# Crystals that contain iodine, calculated longitudinal speed of sound, Debye temperature, static permittivity and effective hole mass

The table lists longitudinal speed of sound, Debye temperature, static permittivity and effective hole mass for 7 crystals that contain iodine, calculated with PBEsol in Quantum ESPRESSO 7.5.

| crystal | structure | longitudinal speed of sound (km/s) | elastic Debye temperature (K) | static relative permittivity | hole mass (mₑ) |
|---|---|---|---|---|---|
| KNa3I4 | Pm-3m | 2.708 | 150.6 | 8.3 | 0.79 |
| TlI | rock salt | 2.048 | 101.7 | 16.9 | 0.30 |
| Rb4IBr3 | Pm-3m | 2.489 | 129.4 | 5.8 | 1.18 |
| Cs4IBr3 | Im-3m | 2.399 | 133.9 | 8.9 | 0.86 |
| CsRb2I3 | P-3m1 | 2.307 | 124.2 | 8.2 | 0.84 |
| Cs4I3Br | Im-3m | 2.276 | 123.8 | 10.0 | 0.81 |
| LiI | wurtzite | 2.521 | 121.6 | 5.0 | 0.90 |

The static permittivity is highest for TlI, at 16.9, and lowest for LiI, at 5.0. A higher static permittivity generally goes with a smaller effective hole mass in this set. One exception is Rb4IBr3 compared with LiI: its static permittivity is higher (5.8 against 5.0), but its effective hole mass is larger (1.18 mₑ against 0.90 mₑ).